Below are the change in volume per atom and distance to the site's neighbours of 8 point defects in crystals that contain rubidium. Each value was computed with SevenNet-l3i5 in SevenNet.

```
crystal      crystal structure                                                                defect  change in volume (%)  mean distance to neighbours (Å)
RbNiCl3               P6_3/mmc                                            Sb-doped, cell of 30 atoms                   5.7                            2.639
RbKAl2Ge2O8                 P3                                                               12.5% H                   5.6                            1.886
RbNa2BO3                  Pmmn                                                               8.33% H                   3.8                            1.297
RbLi2H3                  P-3m1                                                                25% Mg                   2.1                            2.200
RbScO2                P6_3/mmc  Pb-doped, −4.5% biaxial strain in the (0001) plane, cell of 32 atoms                   0.9                            2.306
RbLuSe2                   R-3m                                            Ba-doped, cell of 28 atoms                  -0.9                            3.338
RbF                  rock salt                                             K-doped, cell of 32 atoms                  -1.0                            2.793
RbZn4As3                P4/mmm                                            Sr-doped, cell of 32 atoms                  -2.7                            3.901
```

With some exceptions, the crystals with larger distances to the site's neighbours are those with smaller changes in volume per atom. Sb-doped RbNiCl3 and RbNa2BO3 with 8.33% H run against this tendency. Although the distance to the site's neighbours of Sb-doped RbNiCl3 is larger, 2.639 Å as against 1.297 Å, its change in volume per atom (5.7 %) is larger than that of RbNa2BO3 with 8.33% H (3.8 %). Among the 3 crystals that contain oxygen, the distance to the site's neighbours averages 1.830 Å, and among the others it averages 2.974 Å.